Listed here are 10 point defects in crystals that contain lead together with their defect formation energy, gap between filled and empty levels, maximum shift of a host atom and outward shift of the neighbours, each obtained from an LDA calculation in CP2K.

```
crystal,crystal structure,defect,defect formation energy (eV),gap between filled and empty levels (eV),max. shift of a host atom (Å),mean outward shift of neighbours (Å)
Cs2CdPbF6,Fm-3m,"Cd vacancy, cell of 39 atoms",4.7,0.00,0.20,0.2
CdPb3Te2Se2,R-3m,"Pb-on-Cd antisite, cell of 32 atoms",-0.1,0.06,0.11,0.1
Pb6SeS5,P-3m1,"Se-on-S antisite (site 2 of 3), cell of 36 atoms",0.2,0.12,0.08,0.1
Pb5TeS4,I4/m,"Pb vacancy (next to 4 S and 2 Te), cell of 29 atoms",1.6,0.00,0.40,0.0
Pb6Te2Se3S,P3m1,"S-on-Se antisite (site 1 of 3), cell of 48 atoms",-0.1,0.22,0.08,-0.1
CdPbSeS,R3m,"S-on-Se antisite, cell of 28 atoms",-0.3,0.54,0.07,-0.1
PbS,rock salt,"S vacancy, cell of 53 atoms",2.3,0.00,0.07,-0.1
Pb5TeSe4,R-3m,"Se vacancy (site 1 of 2), cell of 29 atoms",2.2,0.11,0.18,-0.1
PbSnS2,Amm2,"Sn-on-S antisite (1-fold site), cell of 24 atoms",3.1,0.00,0.15,-0.1
CdPbTeSe,R3m,"Te vacancy, +3% biaxial strain in the (0001) plane, cell of 27 atoms",1.9,0.00,0.56,-0.2
```

A mean gap between filled and empty levels of 0.18 eV is found for the 6 crystals that contain selenium, compared with 0.00 eV for all other entries. Sorting the table by defect formation energy shows the gap between filled and empty levels changing in the opposite direction in most cases, if not in all. Among the crystals that break the pattern are the Se vacancy in Pb5TeSe4 and the Pb vacancy in Pb5TeS4, where a higher defect formation energy for the Se vacancy in Pb5TeSe4 (2.2 eV against 1.6 eV) goes with a larger gap between filled and empty levels (0.11 eV against 0.00 eV).

The energies listed are for neutral defects, with atoms exchanged against the pure elements.